Crystals that contain platinum: density, formation energy and mean nearest-neighbour distance

Calculated values of density, formation energy and mean nearest-neighbour distance for 11 crystals that contain platinum follow. Method: PBEsol, program: SIESTA.

\begin{tabular}{lrrrr}
\hline
crystal & structure & density (g/cm³) & formation energy (eV/atom) & mean nearest-neighbour distance (Å) \\
\hline
Pd5Pt3 & R-3m & 15.873 & -0.0262 & 2.7426 \\
CaPt6PbO8 & Pm-3 & 12.969 & -0.9347 & 2.1202 \\
Li2Zn4PdPt & R-3m & 9.034 & -0.5437 & 2.5676 \\
NiPt3Si2Ge2 & Pm & 11.764 & -0.5364 & 2.4162 \\
Pt2Ru2Si3Ge & Pm & 10.784 & -0.5980 & 2.4285 \\
Pt4Si3Ge3 & P-6m2 & 10.628 & -0.3957 & 2.5099 \\
PdPt3TeS3 & Pm & 9.407 & -0.2759 & 2.3509 \\
PdPt3Si4 & Pmc2\_1 & 11.221 & -0.6714 & 2.4349 \\
LaPt2SiGe & Pmm2 & 11.242 & -1.0601 & 2.6234 \\
Ti2Ni2PtGe & Pmn2\_1 & 9.422 & -0.5844 & 2.4555 \\
Ni2PdPtSiGe3 & Pm & 9.602 & -0.4330 & 2.3735 \\
\hline
\end{tabular}

The density ranges from 9.034 g/cm³ for Li2Zn4PdPt to 15.873 g/cm³ for Pd5Pt3. The formation energy and the density do not follow each other in any clear way here.